We calculated the density and volume per atom of 9 crystals that contain gallium with r2SCAN in VASP and give the results in the table.

\begin{tabular}{lrr}
\hline
crystal & density (g/cm³) & volume per atom (Å³) \\
\hline
SmGa3Au (I-4m2) & 9.27 & 19.95 \\
La2GaRuO6 (I4/m) & 7.45 & 12.15 \\
Ga4Bi3Sb (P-43m) & 6.84 & 31.19 \\
GaInN2 (I-42d) & 6.60 & 13.38 \\
GaIn2Te3 (C2/m) & 6.57 & 28.74 \\
HfAlGaMoO8 (Cm) & 5.64 & 12.24 \\
YAl2GaN4 (C2/m) & 5.46 & 10.22 \\
SrCaNbGaO6 (I-4) & 5.37 & 11.95 \\
Al5GaN6 (P3m1) & 3.78 & 10.56 \\
\hline
\end{tabular}

Of the crystals in the table, SmGa3Au has the highest density, 9.27 g/cm³, and Al5GaN6 the lowest, 3.78 g/cm³. On the whole, the density rises with the volume per atom: where the volume per atom is larger, the density tends to be higher too. GaIn2Te3 and La2GaRuO6 go the other way. Although the volume per atom of GaIn2Te3 is larger (28.74 Å³ versus 12.15 Å³), its density of 6.57 g/cm³ is lower than the 7.45 g/cm³ found for La2GaRuO6. Density in g/cm³ = 1.6605 × (mean atomic mass in u) / (volume per atom in Å³).